Calculations with r2SCAN, carried out in GPAW, yielded the effective electron mass and band gap of the 6 sheets that contain antimony shown in the table.

| crystal | electron mass (mₑ) | band gap (eV) |
|---|---|---|
| BaSb2Te4 | 0.1 | 1.01 |
| ScBi2SbTe6 | 0.3 | 1.09 |
| ScSb3Te2Se4 | 0.2 | 1.10 |
| Bi2Sb2Te3Se3 | 0.1 | 0.62 |
| Sb2AsPO8 | 1.1 | 4.22 |
| ScSbS3 | 0.4 | 1.66 |

The largest band gap in the table is found for Sb2AsPO8 (4.22 eV), the smallest for Bi2Sb2Te3Se3 (0.62 eV). A larger effective electron mass is in general accompanied by a larger band gap. An exception is formed by ScBi2SbTe6 and ScSb3Te2Se4: ScBi2SbTe6 has the larger effective electron mass (0.3 mₑ against 0.2 mₑ), yet its band gap is smaller (1.09 eV against 1.10 eV).